Crystals of two elements: static permittivity, longitudinal speed of sound and isotopically pure lattice thermal conductivity at 300 K

The following table collects the calculated static permittivity, longitudinal speed of sound and isotopically pure lattice thermal conductivity at 300 K of 6 crystals of two elements. The calculations were carried out in the unnamed plane-wave code at the PBEsol level.

```
crystal    structure  static relative permittivity  longitudinal speed of sound (km/s)  lattice thermal conductivity at 300 K, single isotopes (W/(m K))
Si3N4         P6_3/m                          8.27                              11.208                                                             162.7
SiC      zinc blende                         10.44                              12.090                                                             528.5
GaN         wurtzite                         10.45                               7.364                                                             304.1
HfO2          P2_1/c                         18.23                               5.693                                                              12.4
ZrO2          Pca2_1                         26.18                               7.569                                                               9.2
TiO2            Pbcn                         67.61                               8.839                                                               7.2
```

Of all crystals listed, TiO2 has the highest static permittivity (67.61) and Si3N4 the lowest (8.27). The static permittivity and the isotopically pure lattice thermal conductivity at 300 K tend to move in opposite directions across the table.

The tendency does not hold for SiC and Si3N4. With a static permittivity of 10.44, SiC exceeds Si3N4 (8.27), but the isotopically pure lattice thermal conductivity at 300 K of SiC, 528.5 W/(m K), is higher than that of Si3N4, 162.7 W/(m K). A similar static permittivity does not imply a similar isotopically pure lattice thermal conductivity at 300 K. For SiC and GaN the static permittivity is 10.44 and 10.45, while the isotopically pure lattice thermal conductivity at 300 K is 528.5 W/(m K) and 304.1 W/(m K).